We calculated the Poisson's ratio, volume per atom and lattice parameter b of 10 crystals of space group Pm that contain carbon with MACE-MPA-0 in MACE 0.3.16. The table collects the results.

```
crystal,Poisson's ratio,volume per atom (Å³),b (Å)
Si4Ge3Pb4C5,0.3334,18.4,3.498
Si2GeSnPbC3,0.3213,16.2,3.465
Ta4NbMo3C4,0.3212,13.3,3.103
HfTa2NbV2C4,0.3092,12.3,3.096
Ta4NbW3C4,0.3274,13.3,3.092
Ta4NbV3C4,0.3274,12.9,3.087
Ti2Ta2CN,0.3150,13.2,3.058
TaNbC2,0.3649,12.3,3.036
Ti2V2CN,0.3143,11.8,3.027
TaNb2VC2N2,0.3445,10.8,2.828
```

The Poisson's ratio is highest for TaNbC2 (0.3649) and lowest for HfTa2NbV2C4 (0.3092). In this set, the lattice parameter b does not follow the Poisson's ratio in any clear way. Calculations of this kind do not establish that each of these crystals can be prepared, and some are purely hypothetical.